## Computed values for crystals that contain boron: formation energy and maximum atomic spin moment

The following table contains the formation energy and maximum atomic spin moment of 17 crystals that contain boron. None of the values are measured. They were obtained from calculations with PBE+U in VASP.

\begin{tabular}{lrrr}
\hline
crystal & structure & formation energy (eV/atom) & max. spin moment of an atom (μB) \\
\hline
SrVB2O6 & R-3 & -2.92 & 1.03 \\
Ca2NiB2O6 & P2\_1/c & -2.87 & 1.77 \\
SrCrB2O6 & P-1 & -2.76 & 2.19 \\
LuFe4B3O10 & Cm & -2.45 & 3.76 \\
RbMnBO3 & P2\_13 & -2.42 & 4.62 \\
MgNiB3O7 & Cmme & -2.42 & 1.37 \\
Mn4B3BiO10 & Cm & -2.34 & 4.65 \\
MnNiB3O7 & Cmme & -2.29 & 4.69 \\
LiNiBO3 & Cc & -2.22 & 1.80 \\
Na4FeB2O6 & Pnnm & -2.21 & 3.75 \\
FePb2B2O6 & P2\_1/c & -2.15 & 3.75 \\
MnBSbO5 & P3\_121 & -2.02 & 4.65 \\
GdLu4Ni19B6 & P6/mmm & -0.49 & 6.89 \\
Gd2Rh9B4C2 & P6/mmm & -0.41 & 6.90 \\
GdAl3B3 & P6\_3/mmc & 0.06 & 6.90 \\
EuReBC & Pmmn & 0.08 & 6.68 \\
Eu2WB2 & P4\_2/mnm & 0.26 & 6.74 \\
\hline
\end{tabular}

As a rule, though not without exceptions, the crystals whose formation energy is higher are also those whose maximum atomic spin moment is larger. Not every pair follows this rule. With −2.22 eV/atom against −2.45 eV/atom, LiNiBO3 has a higher formation energy than LuFe4B3O10, but its maximum atomic spin moment is smaller: 1.80 μB compared with 3.76 μB. Another case that runs against the tendency involves FePb2B2O6 and Mn4B3BiO10. The formation energy is higher for FePb2B2O6, at −2.15 eV/atom, than for Mn4B3BiO10, at −2.34 eV/atom, whereas the maximum atomic spin moment is smaller for FePb2B2O6 (3.75 μB) than for Mn4B3BiO10 (4.65 μB).